The values below are calculated, not measured. They give the elastic constant C12, formation energy and shear modulus of 14 crystals that contain copper, from PBEsol runs in the unnamed plane-wave code.

| crystal | C12 (GPa) | formation energy (eV/atom) | shear modulus (GPa) |
|---|---|---|---|
| Cu2AgIr (P3m1) | 174 | 0.181 | 67.0 |
| Cu7Rh (Fm-3m) | 163 | 0.013 | 58.2 |
| Cu7Au (Fm-3m) | 147 | 0.001 | 58.0 |
| TiCu4Ru (F-43m) | 136 | −0.031 | 54.6 |
| CoCu2Ag (P-6m2) | 148 | 0.220 | 53.6 |
| ScCu2 (I4/mmm) | 107 | −0.256 | 48.3 |
| Ti2GaCu (I4/mmm) | 91 | −0.332 | 42.5 |
| InCuPd2 (P3m1) | 116 | −0.013 | 40.0 |
| Cu2AgRu (I-4m2) | 183 | 0.462 | 38.1 |
| SrCuPdGe2 (I-4m2) | 40 | −0.562 | 35.8 |
| Zn2AlCuS4 (I-42m) | 69 | −0.836 | 35.4 |
| BaSrCu2S2F2 (P4mm) | 35 | −2.113 | 34.8 |
| CuAg3Ge4P4S4 (R3m) | 56 | −0.133 | 26.0 |
| LiTaCu2Se4 (P-42m) | 13 | −0.644 | 12.5 |

The elastic constant C12 ranges from 13 GPa for LiTaCu2Se4 to 183 GPa for Cu2AgRu. In most cases, a crystal with a higher formation energy also has a higher elastic constant C12. This is a tendency, not a law. Zn2AlCuS4 and SrCuPdGe2 are a counterexample. With −0.562 eV/atom against −0.836 eV/atom, SrCuPdGe2 has the higher formation energy. But its elastic constant C12 is lower: 40 GPa, against 69 GPa for Zn2AlCuS4. The same happens with CuAg3Ge4P4S4 and Ti2GaCu. Here CuAg3Ge4P4S4 has the higher formation energy (−0.133 eV/atom, while Ti2GaCu has −0.332 eV/atom). Still, CuAg3Ge4P4S4 has the lower elastic constant C12: 56 GPa against 91 GPa. Group the crystals that contain sulfur. There are 3 of them, with a mean elastic constant C12 of 53 GPa. The others average 120 GPa.